Crystals of space group Cmmm that contain fluorine: mean nearest-neighbour distance and minimum direct gap

For 9 crystals of space group Cmmm that contain fluorine, we calculated the mean nearest-neighbour distance and minimum direct gap with PBEsol as implemented in VASP. The mean atomic mass follows from the formula alone and does not come from the calculations.

```
crystal   mean atomic mass (u)  mean nearest-neighbour distance (Å)  minimum direct gap (eV)
NbGaF8                   31.46                               1.8501                      3.5
MgZnF4                   27.61                               1.9983                      4.8
AgPF4                    35.81                               2.0031                      1.9
MgCdF4                   35.45                               2.0354                      4.3
AgAsF4                   43.13                               2.0951                      1.9
AgSbF4                   50.94                               2.2169                      1.6
CaHgF4                   52.78                               2.2570                      2.5
Ca2OF2                   26.83                               2.2871                      3.3
Rb2YTe2F                 89.01                               2.8501                      1.3
```

Crystals with a larger minimum direct gap tend to have a lower mean atomic mass. The tendency does not hold for MgCdF4 and Ca2OF2. Although MgCdF4 has a larger minimum direct gap, 4.3 eV compared with 3.3 eV, its mean atomic mass of 35.45 u is higher than the 26.83 u of Ca2OF2.